**Films with (110) faces, calculated electron affinity, ionisation energy and band gap**

The following table contains calculated electron affinity, ionisation energy and band gap for 8 films with (110) faces. The calculations used LDA as implemented in PySCF. These calculations used structures relaxed in advance with r2SCAN.

| crystal | crystal structure | film | electron affinity (eV) | ionisation energy (eV) | band gap (eV) |
|---|---|---|---|---|---|
| SrH2(110) | fluorite | 8.3 Å | 2.3 | 3.589 | 1.3 |
| Pb7SeS6(110) | C2/m | 8.3 Å | 3.9 | 5.014 | 1.1 |
| TlI(110) | CsCl type | 11.9 Å | 4.0 | 5.689 | 1.6 |
| HgSe(110) | zinc blende | 4.3 Å | 4.3 | 5.493 | 1.2 |
| CdSe(110) | zinc blende | 6.6 Å | 4.4 | 5.832 | 1.4 |
| Cd3SeS2(110) | Cmc2_1 | 18.8 Å | 4.9 | 5.991 | 1.1 |
| HfSnS4(110) | Imma | 5.1 Å | 5.2 | 6.127 | 1.0 |
| GeO2(110) | I-42d | 9.0 Å | 6.0 | 8.235 | 2.3 |

The ionisation energy is highest for GeO2(110), at 8.235 eV, and lowest for SrH2(110), at 3.589 eV. In general, the ionisation energy is higher where the electron affinity is larger. HgSe(110) departs from this tendency: its electron affinity is larger than that of TlI(110) (4.3 eV against 4.0 eV), yet its ionisation energy is lower (5.493 eV against 5.689 eV).